Calculations with PBE, performed in VASP, provide the net spin moment per atom and volume per atom of the 10 crystals of space group P4/nmm that contain phosphorus gathered in the following table.

<table>
<tr><th>crystal</th><th>net moment per atom (μB)</th><th>volume per atom (Å³)</th></tr>
<tr><td>LaCoPO</td><td>0.136</td><td>16.46</td></tr>
<tr><td>TaMnP</td><td>0.523</td><td>13.32</td></tr>
<tr><td>CrBiPO</td><td>0.553</td><td>17.07</td></tr>
<tr><td>LuFe10P2</td><td>1.513</td><td>12.09</td></tr>
<tr><td>NaMnP</td><td>0.463</td><td>16.64</td></tr>
<tr><td>Fe2P</td><td>0.917</td><td>11.28</td></tr>
<tr><td>SrCo3P</td><td>0.000</td><td>15.51</td></tr>
<tr><td>VMnP</td><td>0.357</td><td>12.11</td></tr>
<tr><td>CeRuPO</td><td>0.159</td><td>16.17</td></tr>
<tr><td>MnFeP</td><td>0.000</td><td>11.84</td></tr>
</table>

Within this table, the volume per atom and the net spin moment per atom show no clear relation to each other.